Crystals of space group P6_3/mmc: calculated formation energies

The table below lists the formation energies of 10 crystals of space group P6_3/mmc, calculated with PBE in CP2K. The mean atomic mass is not a calculated quantity but follows directly from the chemical formula.

```
crystal   mean atomic mass (u)  formation energy (eV/atom)
Ta6In5                     151                      0.2139
Cd2Bi                      145                      0.1061
Al3Cu                       36                      0.0066
Al5Cu2                      37                     −0.0629
Sc3Al                       40                     −0.2768
Al5Ni2                      36                     −0.4055
AgCl                        72                     −0.5092
Zr3Al3C5                    38                     −0.6246
V2GaN                       46                     −0.7768
TiAs                        61                     −0.9502
```

A comparison of the formation energy with the mean atomic mass reveals no clear trend for the crystals listed. Among the crystals considered, Ta6In5 has the highest formation energy (0.2139 eV/atom) and TiAs the lowest (−0.9502 eV/atom).